Comparing band gaps across crystals that contain selenium

In this section we compare 13 crystals that contain selenium. With r2SCAN+D3(BJ) in GPAW, we calculate their band gaps, which the table lists. Before these calculations, we relax the crystal structures with PBEsol. The column for mean atomic mass needs no calculation, since the formula alone determines it.

| crystal | structure | band gap (eV) | mean atomic mass (u) |
|---|---|---|---|
| Na5InSe2S2 | P2_1 | 2.302 | 45 |
| Zn2SeS | Cm | 2.290 | 60 |
| Sr2TeSe | P4/mmm | 2.260 | 95 |
| Al2SeS | Pmn2_1 | 2.100 | 41 |
| Ga2SeS | Pmn2_1 | 2.000 | 63 |
| AlInSe3 | Cc | 1.607 | 76 |
| NaInSe2 | R-3m | 1.506 | 74 |
| ZnCdSe2 | P3m1 | 1.273 | 84 |
| Mg3TeSe2 | P-3m1 | 1.075 | 60 |
| Cs2Se3 | Cmc2_1 | 0.979 | 101 |
| MgSnSeS | R3m | 0.648 | 64 |
| LiInSe | P4/mmm | 0.000 | 67 |
| Cu3SeS2 | P-6m2 | 0.000 | 56 |

We find no clear connection between the band gap and the mean atomic mass of these crystals. The band gap is almost the same for Zn2SeS (2.290 eV) and Sr2TeSe (2.260 eV). Their mean atomic masses, 60 u and 95 u, are clearly different.